Summary of shear modulus, transverse speed of sound and volume per atom across crystals of three elements

Calculated shear modulus, transverse speed of sound and volume per atom for 10 crystals of three elements are tabulated here. Method: PET-OMat-S, program: UPET.

| crystal | structure | shear modulus (GPa) | transverse speed of sound (km/s) | volume per atom (Å³) |
|---|---|---|---|---|
| LiInTe2 | R3m | 3.4 | 0.86 | 34.0 |
| Hg3Te2Se | Imm2 | 14.6 | 1.40 | 34.8 |
| Co2SnPb3 | Fmm2 | 29.3 | 1.60 | 20.8 |
| CdSnAs2 | R-3m | 20.3 | 1.74 | 23.5 |
| PdIrSi | P-62m | 49.1 | 1.98 | 14.5 |
| MnFePd2 | P4/mmm | 47.7 | 2.26 | 14.4 |
| AlInAs2 | P4/mmm | 29.2 | 2.27 | 21.3 |
| In12FeOs3 | Amm2 | 49.1 | 2.32 | 22.8 |
| Si2GeSn5 | Cm | 27.7 | 2.38 | 30.6 |
| Nb2W3Mo3 | R-3m | 100.0 | 2.78 | 16.5 |

Crystals with a higher shear modulus mostly have a smaller volume per atom. Not every pair follows this. For In12FeOs3 the shear modulus is 49.1 GPa, for Co2SnPb3 it is 29.3 GPa, yet the volume per atom of In12FeOs3, at 22.8 Å³, is larger than the 20.8 Å³ of Co2SnPb3. MnFePd2 and Nb2W3Mo3 give one more exception. Although the shear modulus of Nb2W3Mo3 is higher (100.0 GPa compared with 47.7 GPa), the volume per atom of Nb2W3Mo3 is larger: 16.5 Å³ compared with 14.4 Å³ for MnFePd2. The volume per atom ranges from 14.4 Å³ for MnFePd2 to 34.8 Å³ for Hg3Te2Se.